# Crystals of space group P-62m compared by bulk modulus and volume per atom

This table covers 9 crystals of space group P-62m. For each, it gives the bulk modulus and volume per atom, calculated with PBEsol in GPAW.

| crystal | bulk modulus (GPa) | volume per atom (Å³) |
|---|---|---|
| YGaPb | 61 | 23.934 |
| TiWGe | 203 | 15.454 |
| CaAgAs | 71 | 20.663 |
| BaCl2 | 39 | 28.209 |
| Ti3Nb3SiGe2 | 177 | 15.886 |
| Ca3Ag3As2P | 73 | 20.167 |
| Ga2InTl3C3 | 70 | 18.768 |
| NaSrSb | 32 | 30.979 |
| Mo6Si2Ge | 249 | 14.600 |

In most cases, a higher bulk modulus goes with a smaller volume per atom. CaAgAs and Ga2InTl3C3 go against this trend. The bulk modulus of CaAgAs is higher (71 GPa against 70 GPa). Yet its volume per atom is larger: 20.663 Å³ against 18.768 Å³.